## Crystals with the zinc-blende structure: volume per atom and band gap

Calculations with r2SCAN in VASP gave the volume per atom and band gap of 11 crystals with the zinc-blende structure, which are listed here. The mean atomic mass is not a calculated result but follows from the formula.

```
crystal	mean atomic mass (u)	volume per atom (Å³)	band gap (eV)
BP	21	11.6	1.47
TiCo	53	18.3	0.00
AlNi	43	18.8	0.00
ScB	28	19.5	0.00
PbO	112	22.0	0.65
MnAs	65	23.4	0.00
CdS	72	25.5	1.54
AuBi	203	32.3	0.00
HgTe	164	35.6	0.00
LaBi	174	50.4	1.50
KI	83	62.4	4.47
```

In most cases, a larger volume per atom goes with a higher mean atomic mass. The tendency does not hold for KI and AuBi. The volume per atom of KI is larger, 62.4 Å³ against 32.3 Å³, but its mean atomic mass, 83 u, is lower than that of AuBi, 203 u. The largest volume per atom in the table belongs to KI, at 62.4 Å³. The smallest volume per atom belongs to BP, at 11.6 Å³.